Electron affinity, minimum direct gap and mean nearest-neighbour distance for films that contain fluorine

Calculated values of electron affinity, minimum direct gap and mean nearest-neighbour distance are reported here for 8 films that contain fluorine. They were obtained with SIESTA at the PBEsol+D3(BJ) level.

```
crystal,crystal structure,film,electron affinity (eV),minimum direct gap (eV),mean nearest-neighbour distance (Å)
ZnHgF4(100),Cmmm,10.5 Å,5.731,2.1,2.076
SrF2(111),fluorite,16.6 Å,0.608,6.9,2.472
KSbF6(001),Fm-3m,13.6 Å,4.538,4.7,2.006
RbAgF2(001),–,"11 Å, Ag at the surface",4.457,2.6,2.477
LuOF(0001),R-3m,6.2 Å,1.775,5.1,2.235
RbLaF4(11-20),R-3m,6.2 Å,0.688,6.0,2.381
LaOF(0001),R-3m,13.4 Å,1.537,4.1,2.432
LaAgF4(11-20),R-3m,8.3 Å,2.435,2.7,2.332
```

The electron affinity ranges from 0.608 eV for SrF2(111) to 5.731 eV for ZnHgF4(100). There is a general tendency for the electron affinity to decrease as the minimum direct gap increases. KSbF6(001) and LaAgF4(11-20) provide a counterexample. The minimum direct gap of KSbF6(001) is larger (4.7 eV against 2.7 eV), but the electron affinity of KSbF6(001) is larger (4.538 eV against 2.435 eV).